For this part of the report we calculated the mean nearest-neighbour distance and electron affinity of 8 films with (110) faces using r2SCAN in VASP 6.6.1, and the results are collected in the table.

```
crystal        crystal structure    film  mean nearest-neighbour distance (Å)  electron affinity (eV)
InAgSe2(110)               I-42d   8.6 Å                                 2.56                   4.456
BeSe(110)            zinc blende  20.1 Å                                 2.21                   3.397
YN(110)                rock salt   8.6 Å                                 2.33                   2.447
AlSb(110)            zinc blende  10.9 Å                                 2.66                   4.264
CaC2(110)                 I4/mmm   8.1 Å                                 1.70                   3.231
Cs2SnCl6(110)              Fm-3m   3.7 Å                                 2.69                   3.608
RbKIBr(110)               P4/mmm  10.4 Å                                 3.46                   1.242
LaSO(110)                   Cmce  10.9 Å                                 2.22                   1.597
```

Comparing the electron affinity with the mean nearest-neighbour distance does not show a clear pattern for these crystals. Looking at the mean nearest-neighbour distance, the two ends are RbKIBr(110) (3.46 Å) and CaC2(110) (1.70 Å).